**Calculated values of elastic constant C12, elastic constant C44 and elastic constant C33 for crystals of space group P-3m1**

All values in the table below are results of calculations with MACE-MPA-0 in MACE. They give the elastic constant C12, elastic constant C44 and elastic constant C33 of 16 crystals of space group P-3m1.

```
crystal      C12 (GPa)  C44 (GPa)  C33 (GPa)
CsLiI2               8       5.88         32
BaSrCd4As4          34      22.69         72
AlInCu2S4           38       3.87        224
CdCu2SnO4           58      11.66        235
Ba3Ta2PbO9          71      42.43        161
Al3Co               73      37.68        197
Ba3Ta2SnO9          74      35.04        133
Ti4In2BO            91      65.84        247
Ba3ZrRu2O9         110      67.17        257
Co2Cu              129      72.54        338
Ce2TiO6            143     109.86        240
Fe3Ni6Si2Ge        150      18.36        293
AlIn2N3            150     104.78        393
LuScO3             151      93.36        193
HfTa2C3            193     246.59        638
Lu2GaInO6          218      52.32        196
```

A higher elastic constant C44 goes, as a rule, with a higher elastic constant C12. An exception is Ce2TiO6 compared with Lu2GaInO6. Although Ce2TiO6 has the higher elastic constant C44, 109.86 GPa against 52.32 GPa, its elastic constant C12 of 143 GPa is lower than the 218 GPa of Lu2GaInO6. Of the crystals listed, 3 contain tantalum. Their mean elastic constant C44 is 108.02 GPa, while that of the others is 51.23 GPa. With respect to the elastic constant C44, the extremes are HfTa2C3 at 246.59 GPa and AlInCu2S4 at 3.87 GPa.